Calculated substitution energy, distance to the site's neighbours and change in volume per atom of titanium-doped crystals

For 16 titanium-doped crystals, the substitution energy, distance to the site's neighbours and change in volume per atom given below were calculated with SevenNet-l3i5, using SevenNet.

| crystal | crystal structure | defect | substitution energy (eV) | mean distance to neighbours (Å) | change in volume (%) |
|---|---|---|---|---|---|
| LaNbO4 | I4_1/a | Ti-doped, cell of 24 atoms | 0.77 | 1.8596 | -1.2 |
| BaHfN2 | P4/nmm | Ti-doped, cell of 32 atoms | 0.41 | 2.0755 | -1.2 |
| La2O3 | Ia-3 | Ti-doped, cell of 40 atoms | 2.14 | 2.0757 | -3.2 |
| ZrHfN2 | P-6m2 | Ti-doped, cell of 36 atoms | 0.53 | 2.2477 | -0.8 |
| CaNiH3 | cubic perovskite | Ti-doped, cell of 35 atoms | 1.58 | 2.2753 | -3.1 |
| Zr3HfC4 | Pm-3m | Ti-doped, cell of 32 atoms | 0.40 | 2.2796 | -1.3 |
| ZrHf2C3 | P-3m1 | Ti-doped, cell of 24 atoms | 0.27 | 2.2832 | -1.8 |
| MnB2 | P6/mmm | Ti-doped, cell of 24 atoms | -2.09 | 2.3176 | 3.1 |
| GaAlAs2 | P3m1 | Ti-doped, cell of 36 atoms | -0.05 | 2.5030 | 0.3 |
| Fe | bcc | Ti-doped, cell of 32 atoms | -0.88 | 2.5186 | -0.3 |
| NbCo3 | P6_3/mmc | Ti-doped, cell of 24 atoms | -0.40 | 2.5701 | -0.6 |
| Nb2AsP | Cm | Ti-doped, cell of 24 atoms | -0.37 | 2.5720 | -0.3 |
| AuSn | NiAs type | Ti-doped, cell of 32 atoms | 0.33 | 2.7826 | -0.9 |
| AlRe2 | I4/mmm | Ti-doped, cell of 27 atoms | -0.71 | 2.8538 | 0.6 |
| ZrV2 | cubic Laves | Ti-doped, cell of 24 atoms | 0.04 | 3.0105 | -1.4 |
| Hf2Ge | I4/mcm | Ti-doped, cell of 24 atoms | 0.25 | 3.1992 | -0.7 |

In general, the distance to the site's neighbours is smaller where the substitution energy is higher. Ti-doped Hf2Ge departs from this tendency: its substitution energy is higher than that of Ti-doped MnB2 (0.25 eV against -2.09 eV), yet its distance to the site's neighbours is larger (3.1992 Å against 2.3176 Å). Another exception concerns Ti-doped ZrV2 and Ti-doped Fe. The substitution energy of Ti-doped ZrV2, 0.04 eV, is higher than that of Ti-doped Fe, -0.88 eV, yet the distance to the site's neighbours of Ti-doped ZrV2, 3.0105 Å, is larger than that of Ti-doped Fe, 2.5186 Å. The distance to the site's neighbours ranges from 1.8596 Å for Ti-doped LaNbO4 to 3.1992 Å for Ti-doped Hf2Ge.